Collected below are 8 crystals that contain sulfur and their shear modulus, volume per atom and Debye temperature, each value the result of a PBEsol calculation in GPAW 26.7.0.

| crystal | structure | shear modulus (GPa) | volume per atom (Å³) | elastic Debye temperature (K) |
|---|---|---|---|---|
| AlInS3 | R32 | 36.5 | 19.453 | 371.91 |
| AlAgS2 | I-42d | 20.9 | 20.736 | 280.05 |
| Zn6TeSe3S2 | P3m1 | 29.2 | 22.114 | 282.61 |
| Cd4TeS3 | Pmm2 | 16.7 | 26.655 | 200.21 |
| SnPb2Te2S | P-3m1 | 29.5 | 29.747 | 209.69 |
| LiAlS2 | P3m1 | 17.4 | 19.662 | 358.00 |
| MgGeCS | Pmm2 | 41.4 | 16.740 | 447.52 |
| AgBi2S3Br | P2_1/m | 19.3 | 23.290 | 192.36 |

SnPb2Te2S tops the list for volume per atom with 29.747 Å³, while MgGeCS comes last with 16.740 Å³. Where the volume per atom is larger, the Debye temperature is mostly lower. Not every pair fits. With a volume per atom of 29.747 Å³, SnPb2Te2S is ahead of AgBi2S3Br at 23.290 Å³, but its Debye temperature of 209.69 K is higher than the 192.36 K of AgBi2S3Br. Among the 3 crystals that contain tellurium, the mean volume per atom is 26.172 Å³. For all the others it is 19.976 Å³.